Listed below are the calculated minimum optical phonon frequency, shear modulus and bulk modulus of 7 crystals that contain indium. The calculations were done with r2SCAN+D4 in the unnamed plane-wave code.

```json
[
  {"crystal": "AlIn3BiAs3 (Amm2)", "min. optical phonon at Γ (cm⁻¹)": 15.05, "shear modulus (GPa)": 25.6, "bulk modulus (GPa)": 54.28},
  {"crystal": "In2SeS (P-6m2)", "min. optical phonon at Γ (cm⁻¹)": 17.72, "shear modulus (GPa)": 15.0, "bulk modulus (GPa)": 27.12},
  {"crystal": "In2SeS (P-3m1)", "min. optical phonon at Γ (cm⁻¹)": 18.04, "shear modulus (GPa)": 15.1, "bulk modulus (GPa)": 27.27},
  {"crystal": "Ga3InSe2S2 (P3m1)", "min. optical phonon at Γ (cm⁻¹)": 18.84, "shear modulus (GPa)": 18.9, "bulk modulus (GPa)": 30.98},
  {"crystal": "GaInCu2O4 (P-6m2)", "min. optical phonon at Γ (cm⁻¹)": 27.24, "shear modulus (GPa)": 47.0, "bulk modulus (GPa)": 155.81},
  {"crystal": "In3AsP2 (I-4m2)", "min. optical phonon at Γ (cm⁻¹)": 56.82, "shear modulus (GPa)": 32.5, "bulk modulus (GPa)": 66.47},
  {"crystal": "Ga3InAs4 (P-43m)", "min. optical phonon at Γ (cm⁻¹)": 65.56, "shear modulus (GPa)": 41.6, "bulk modulus (GPa)": 70.26}
]
```

Among the crystals in the table, Ga3InAs4 has the highest minimum optical phonon frequency (65.56 cm⁻¹) and AlIn3BiAs3 has the lowest minimum optical phonon frequency (15.05 cm⁻¹). Looking down the table, one sees that the bulk modulus mostly follows the minimum optical phonon frequency: crystals with a higher minimum optical phonon frequency usually have a higher bulk modulus. The trend does not hold for In2SeS (P-3m1) and AlIn3BiAs3. Although In2SeS (P-3m1) has the higher minimum optical phonon frequency of the two (18.04 cm⁻¹ against 15.05 cm⁻¹), its bulk modulus is lower than that of AlIn3BiAs3 (27.27 GPa against 54.28 GPa). For the 3 crystals that contain arsenic, the mean minimum optical phonon frequency comes to 45.81 cm⁻¹. The other crystals give a mean of 20.46 cm⁻¹.